### Sheets that contain germanium: mean nearest-neighbour distance and band gap

For 18 sheets that contain germanium, the table gives mean nearest-neighbour distance and band gap. The values come from r2SCAN+rVV10 calculations that I run in VASP 6.6.1.

| crystal | form | mean nearest-neighbour distance (Å) | band gap (eV) |
|---|---|---|---|
| GeI2 | 3 layers | 3.00 | 2.27 |
| Ge2BiSb3Te8 | single layer | 2.95 | 0.55 |
| InGeSbTe4 | single layer | 2.94 | 0.52 |
| In2GeTe4 | 2 layers | 2.90 | 0.00 |
| GeSb2Te3S | single layer | 2.89 | 0.42 |
| Ge2BiSbSe5 | turned 180°, Se over Sb | 2.80 | 0.56 |
| GeBiSbSe4 | single layer | 2.79 | 0.19 |
| GeSb2Te2S2 | single layer | 2.78 | 1.00 |
| GeSb2Se4 | parallel, Se over Ge | 2.76 | 0.00 |
| GeSb2S4 | single layer | 2.64 | 0.31 |
| ScGe2SbS5 | 2 layers | 2.63 | 0.00 |
| GeSn2Se6 | single layer | 2.60 | 0.79 |
| Ga2GeSe4 | single layer | 2.55 | 0.00 |
| GeSn2Se3S3 | single layer | 2.54 | 0.88 |
| GeS | single layer | 2.41 | 1.96 |
| GeSnS3 | 2 layers | 2.29 | 1.88 |
| GeO | 3 layers | 2.06 | 1.45 |
| Si4Ge2SnC3 | 2 layers | 2.02 | 0.00 |

Of all the crystals here, GeI2 comes out with the largest mean nearest-neighbour distance (3.00 Å), while Si4Ge2SnC3 has the smallest (2.02 Å). Here the band gap and the mean nearest-neighbour distance seem unrelated, at least in any way the table makes clear. The mean nearest-neighbour distance hardly separates GeSb2Te2S2 (2.78 Å) from GeSb2Se4 (2.76 Å), while the band gap does: 1.00 eV for GeSb2Te2S2, 0.00 eV for GeSb2Se4.